This table gives calculated values, not measured ones: the basal-plane phonon-limited resistivity at 300 K and shear modulus of 17 crystals of three elements, obtained with PBEsol in the unnamed code.

```
crystal	basal-plane phonon-limited resistivity at 300 K (μΩ cm)	shear modulus (GPa)
In2CuAu (P-3m1)	7.28	18.3
Y2Sc2O (P4/mmm)	46.71	46.6
Al3Ni2Rh (P-3m1)	10.65	54.4
AlCu2Mo3 (P4/mmm)	14.16	58.4
LaZnSi (P6_3/mmc)	42.68	61.2
TiTaCu (P4/nmm)	17.99	66.3
Ti2TaW5 (I4/mmm)	11.05	70.8
Nb2SiC (P-6m2)	39.61	78.0
Hf2PC (P-3m1)	78.96	80.8
Ta2Nb4C3 (P-3m1)	27.38	101.3
Ta2Al3Pt (P6_3/mmc)	30.56	114.8
Ta2Al3Ni (R-3m)	26.24	127.1
HfNbN2 (P6_3/mmc)	60.36	142.9
Zr2TiN3 (P-3m1)	17.41	168.5
ZrTiC2 (P4/nmm)	24.30	173.3
Ta2VN3 (P-62m)	19.95	186.8
TaW2C3 (P-6m2)	17.92	237.7
```

In this table, the basal-plane phonon-limited resistivity at 300 K and the shear modulus show no clear relation. TiTaCu and TaW2C3 have nearly the same basal-plane phonon-limited resistivity at 300 K (17.99 μΩ cm and 17.92 μΩ cm) but clearly different values of the shear modulus (66.3 GPa and 237.7 GPa). Averaged over the 3 crystals that contain copper, the basal-plane phonon-limited resistivity at 300 K is 13.14 μΩ cm, compared with 32.41 μΩ cm for the rest.